## Density of states near the Fermi level and maximum atomic spin moment of crystals of space group R-3m from calculation

We calculate the density of states near the Fermi level and maximum atomic spin moment of 9 crystals of space group R-3m with PBE, using VASP 6.6.1, and collect the results in the table below.

| crystal | DOS within 0.2 eV of the Fermi level (states/eV per atom) | max. spin moment of an atom (μB) |
|---|---|---|
| Co2NiRh | 1.328 | 1.8 |
| CrPd3 | 1.218 | 1.0 |
| Fe4Co3 | 1.119 | 2.5 |
| Al2Co2Cu | 1.062 | 1.1 |
| CoAg3 | 0.710 | 1.8 |
| Fe2Co4SiPb | 0.630 | 2.7 |
| LiNiO2 | 0.603 | 0.8 |
| FeCu4 | 0.519 | 2.5 |
| NiAg2O2 | 0.513 | 0.5 |

Co2NiRh has the highest density of states near the Fermi level in the table, 1.328 states/eV per atom, and NiAg2O2 has the lowest, 0.513 states/eV per atom. The maximum atomic spin moment and the density of states near the Fermi level show no clear relation in this table.